**Crystals of three elements, calculated minimum direct gaps**

Logged here are 8 crystals of three elements with their minimum direct gaps, computed at the PBE0 level using VASP 6.6.1. These runs used structures relaxed previously with PBE. Mean atomic masses are worked out from the formulae alone and are not part of the computed results.

\begin{tabular}{lrrr}
\hline
crystal & structure & mean atomic mass (u) & minimum direct gap (eV) \\
\hline
Mg2Sn3O8 & P6\_3mc & 41.0 & 4.31 \\
SiCO4 & P-3m1 & 17.3 & 4.14 \\
RbLi3O2 & P-3m1 & 23.0 & 3.97 \\
RbAu3O2 & P-3m1 & 118.1 & 3.69 \\
RbAg3O2 & P-3m1 & 73.5 & 3.29 \\
NbFeSb & half-Heusler & 90.2 & 2.76 \\
AlGa4Sb5 & Imm2 & 91.5 & 1.24 \\
HgCdTe2 & P3m1 & 142.1 & 1.07 \\
\hline
\end{tabular}

Taken across the table, the crystals with the higher mean atomic mass mostly show the smaller minimum direct gap. RbAu3O2 goes against this: its mean atomic mass is higher than that of NbFeSb (118.1 u against 90.2 u), yet its minimum direct gap is larger (3.69 eV against 2.76 eV).